### Maximum zone-centre phonon frequency without LO shift and Debye temperature calculated for crystals of space group P4/mmm

The table below gives the maximum zone-centre phonon frequency without LO shift and Debye temperature of 16 crystals of space group P4/mmm. All values were obtained from r2SCAN calculations carried out in VASP 6.6.1.

| crystal | max. phonon at Γ, no LO shift (cm⁻¹) | elastic Debye temperature (K) |
|---|---|---|
| SrCuO2 | 517.06 | 495.96 |
| Pb2TeS | 86.31 | 203.34 |
| NiPt2Sn | 194.57 | 302.79 |
| ScInN2 | 523.31 | 637.17 |
| NiAu2Sn | 154.74 | 163.16 |
| Zr2CN | 512.33 | 734.47 |
| Al3Cu | 303.65 | 521.71 |
| Mg4GeSn | 319.35 | 399.99 |
| K2PdCl4 | 323.04 | 199.65 |
| MgAl | 290.74 | 504.81 |
| Pb2TeSe | 78.26 | 193.21 |
| ZrTaCN | 594.56 | 613.97 |
| HfTiN2 | 564.79 | 645.99 |
| ZrNbCN | 574.96 | 718.22 |
| TaPt | 160.89 | 335.04 |
| CoNi | 276.59 | 479.49 |

Values of the Debye temperature range from 163.16 K for NiAu2Sn to 734.47 K for Zr2CN. Crystals with a higher maximum zone-centre phonon frequency without LO shift generally have a higher Debye temperature as well.

This tendency is not without exceptions. K2PdCl4 has a higher maximum zone-centre phonon frequency without LO shift than CoNi (323.04 cm⁻¹ against 276.59 cm⁻¹), yet its Debye temperature is lower (199.65 K against 479.49 K). The maximum zone-centre phonon frequency without LO shift of SrCuO2 (517.06 cm⁻¹) is close to that of Zr2CN (512.33 cm⁻¹), whereas their Debye temperatures differ appreciably (495.96 K and 734.47 K).